For this exercise I calculated the band gaps of 19 crystals that contain oxygen with HSE03, running VASP, and collected the results in the table below. Before these calculations, I relaxed the crystal structures with a different method, PBE. Only the mean atomic mass is not a calculated result here. The formula determines it.

| crystal | structure | mean atomic mass (u) | band gap (eV) |
|---|---|---|---|
| Y2ScAlO6 | R3 | 34.57 | 5.909 |
| Y2SiGeO7 | Cm | 35.50 | 5.852 |
| MgHf2ZnO6 | R3 | 54.27 | 5.778 |
| Y2HfTiO7 | Cm | 46.92 | 5.693 |
| HfO2 | Pca2_1 | 70.16 | 5.620 |
| LuScAl2O6 | P-3m1 | 36.99 | 5.403 |
| SrHfO3 | Amm2 | 62.82 | 4.981 |
| TiO2 | C2/m | 26.62 | 3.998 |
| Ba2TiSnO6 | Fm-3m | 53.72 | 3.942 |
| ZrTiO4 | I-4m2 | 33.85 | 3.340 |
| ZrTi2Pb3O9 | Pmm2 | 63.50 | 3.284 |
| Ce2ZrO6 | Immm | 51.94 | 3.255 |
| Hf2TiGeO8 | Pmmm | 50.46 | 2.999 |
| TiGeO3 | Amm2 | 33.70 | 2.896 |
| Li2CoRhO4 | C2/m | 29.96 | 2.854 |
| Cu2SiO3 | Cmc2_1 | 33.86 | 2.626 |
| TaVO5 | C2/m | 44.56 | 2.600 |
| Ag2O | Pn-3m | 77.25 | 0.877 |
| BaRuO3 | cubic perovskite | 57.28 | 0.000 |

Of all entries, Y2ScAlO6 has the largest band gap, at 5.909 eV, and BaRuO3 the smallest, at 0.000 eV. Sorting the table by band gap does not bring the mean atomic mass values into any recognizable order. A similar band gap does not guarantee a similar mean atomic mass. For TiO2 I get 3.998 eV and 26.62 u, for Ba2TiSnO6 3.942 eV and 53.72 u.